## Crystals of space group Cmmm that contain copper: mean nearest-neighbour distance, Debye temperature and longitudinal speed of sound

Calculations with EAM in LAMMPS gave the mean nearest-neighbour distance, Debye temperature and longitudinal speed of sound of 7 crystals of space group Cmmm that contain copper, which are listed here.

```
crystal   mean nearest-neighbour distance (Å)  elastic Debye temperature (K)  longitudinal speed of sound (km/s)
CuPd3                                  2.7120                          292.3                                4.68
CoCu2Ag                                2.6483                          261.8                                4.24
Fe2CoCu                                2.5356                          329.3                                4.73
NiCu9Pt2                               2.5229                          321.0                                4.37
CoNiCu2                                2.5160                          408.4                                5.15
CoNi2Cu                                2.5050                          433.6                                5.49
CoCu                                   2.4766                          387.6                                4.99
```

The largest mean nearest-neighbour distance in the table belongs to CuPd3, at 2.7120 Å. The smallest mean nearest-neighbour distance belongs to CoCu, at 2.4766 Å. The Debye temperature is mostly lower where the mean nearest-neighbour distance is larger, though not in every case. CuPd3 and CoCu2Ag run against this tendency: CuPd3 has the larger mean nearest-neighbour distance (2.7120 Å against 2.6483 Å), yet its Debye temperature is higher (292.3 K against 261.8 K). NiCu9Pt2 and CoNiCu2 match closely in mean nearest-neighbour distance (2.5229 Å, 2.5160 Å) but not in Debye temperature (321.0 K, 408.4 K).